## Point defects in crystals that contain scandium, calculated change in volume per atom and maximum gap near the Fermi level

For 9 point defects in crystals that contain scandium, the change in volume per atom and maximum gap near the Fermi level were calculated with r2SCAN in VASP 6.6.1. The values are given below.

```
crystal     crystal structure                      defect  change in volume (%)  max. gap near the Fermi level (eV)
ScBiSO2                 P-6m2   P-doped, cell of 30 atoms                  0.55                                 1.8
YScIn2N4                   Cm                      25% Pb                  3.41                                 0.4
Sc2CdS4                spinel                    12.5% Sb                  4.47                                 0.3
ScPtSb           half-Heusler  Au-doped, cell of 24 atoms                  1.09                                 0.6
MgSc2S4                spinel  Pb-doped, cell of 28 atoms                  2.14                                 1.0
YSc4N5                   C2/m  Sn-doped, cell of 30 atoms                 -0.01                                 0.7
ScGa5N6                    R3   P-doped, cell of 24 atoms                  5.45                                 2.1
YScInN3                  C2/m                    16.7% Cd                  0.38                                 1.6
Sc2Ga2InN5                R3m  Sn-doped, cell of 40 atoms                  1.48                                 2.0
```

Sorting by the maximum gap near the Fermi level gives no clear ordering of the change in volume per atom. P-doped ScGa5N6 has the largest change in volume per atom (5.45 %) and Sn-doped YSc4N5 the smallest change in volume per atom (-0.01 %).